**Lattice parameter c and mean nearest-neighbour distance computed for crystals of space group C222**

The table lists the lattice parameter c and mean nearest-neighbour distance of 6 crystals of space group C222. All values were calculated with BEEF-vdW in VASP 6.6.1.

| crystal | c (Å) | mean nearest-neighbour distance (Å) |
|---|---|---|
| AgAuBi8 | 6.91 | 3.041 |
| TiNb2Si6 | 6.59 | 2.571 |
| TiV2Si6 | 6.41 | 2.500 |
| TiTa2Si6 | 6.59 | 2.567 |
| Al4Cu2AsPSe4 | 5.61 | 2.429 |
| TiMo2Si6 | 6.48 | 2.525 |

Of the crystals listed, AgAuBi8 has the largest mean nearest-neighbour distance, at 3.041 Å. The smallest mean nearest-neighbour distance belongs to Al4Cu2AsPSe4, at 2.429 Å. In most cases, a larger mean nearest-neighbour distance goes with a larger lattice parameter c. In the series TiV2Si6 2.500 Å, TiNb2Si6 2.571 Å, TiTa2Si6 2.567 Å, one element moves down a group while the rest stays fixed. The mean nearest-neighbour distance does not change in one direction along it.